Volume per atom, formation energy, heat capacity at 300 K and transverse speed of sound of crystals of three elements

The table lists the volume per atom, formation energy, heat capacity at 300 K and transverse speed of sound of 12 crystals of three elements. All values were calculated with PET-OMAD-S in UPET.

```
crystal   structure  volume per atom (Å³)  formation energy (eV/atom)  isobaric heat capacity at 300 K (J/(K·mol of atoms))  transverse speed of sound (km/s)
Ca5Se4S        Immm                24.641                     -2.0808                                                 24.18                              3.03
Sr4TeSe3      Pm-3m                31.426                     -1.9647                                                 24.84                              2.34
CaPbSe2      P4/mmm                27.058                     -1.2791                                                 25.05                              2.05
Y3ScSb4       Pm-3m                27.696                     -1.1335                                                 24.43                              2.40
Ta3NbP4          C2                15.478                     -1.0488                                                 21.83                              3.21
Rb6Te2Se       Immm                47.104                     -1.0028                                                 25.73                              1.40
MgZn2Se3      I-4m2                23.584                     -0.8422                                                 23.55                              2.17
ZrTa3C4       Pm-3m                11.291                     -0.7730                                                 18.58                              3.54
Al2PN         P-4m2                14.780                     -0.7615                                                 18.94                              4.88
Pd3PtAs8        R-3                17.936                     -0.3901                                                 23.59                              2.67
AgBiS2         R-3m                21.236                     -0.2709                                                 25.31                              1.63
Ga3InSb4      P-43m                29.999                     -0.1012                                                 24.03                              2.10
```

Where the heat capacity at 300 K is higher, the transverse speed of sound is usually lower. The tendency does not hold for Ca5Se4S and MgZn2Se3. With 24.18 J/(K·mol of atoms), Ca5Se4S has a higher heat capacity at 300 K than MgZn2Se3 (23.55 J/(K·mol of atoms)), while its transverse speed of sound, 3.03 km/s, is higher than that of MgZn2Se3 (2.17 km/s). Of all entries, Al2PN has the highest transverse speed of sound (4.88 km/s) and Rb6Te2Se the lowest transverse speed of sound (1.40 km/s).